The table below lists the electron affinity and band gap of 16 films with (001) faces, as calculated with HSE06@PBE in GPAW. All calculations start from structures that had previously been relaxed with PBEsol.

| crystal | crystal structure | film | electron affinity (eV) | band gap (eV) |
|---|---|---|---|---|
| HfSO(001) | P2_13 | 11.3 Å | 2.43 | 3.313 |
| Bi2O3(001) | Pccn | 5.6 Å | 4.69 | 2.534 |
| GaCl2(001) | Pnna | 9.5 Å | 2.76 | 4.865 |
| PbS(001) | rock salt | 17.7 Å | 3.26 | 1.322 |
| Na2SO4(001) | Fddd | 6.2 Å | 1.91 | 6.470 |
| HfO2(001) | rutile | 8.0 Å | 1.66 | 4.789 |
| MgWO4(001) | P2/c | 9.9 Å | 3.35 | 5.040 |
| SnO2(001) | Pa-3 | 10.2 Å | 6.58 | 2.029 |
| Na3PS4(001) | I-43m | 17.3 Å | 2.99 | 3.452 |
| TaAgS3(001) | Pnma | 18.4 Å | 4.86 | 1.421 |
| Ge2PbSe3(001) | – | 9 Å, Ge at the surface | 4.42 | 1.085 |
| LiBr(001) | rock salt | 13.5 Å | 1.30 | 6.066 |
| Na3PS3O(001) | – | 14 Å, O at the surface | 2.25 | 3.346 |
| TeO2(001) | P4_32_12 | 5.6 Å | 4.56 | 2.069 |
| ZrO2(001) | – | 8 Å, Zr at the surface | 1.42 | 4.971 |
| Si(001) | diamond | 12.2 Å, H-capped | 3.59 | 1.731 |

Where the band gap is larger, the electron affinity is usually smaller. This does not hold for Bi2O3(001) and PbS(001). The band gap is 2.534 eV for Bi2O3(001) and 1.322 eV for PbS(001), while the electron affinity is 4.69 eV and 3.26 eV, so the electron affinity of Bi2O3(001) is larger.

A further exception is found for MgWO4(001) and Na3PS3O(001). The band gap of MgWO4(001) is larger (5.040 eV against 3.346 eV), yet its electron affinity is larger than that of Na3PS3O(001) (3.35 eV against 2.25 eV). The electron affinity ranges from 1.30 eV for LiBr(001) to 6.58 eV for SnO2(001).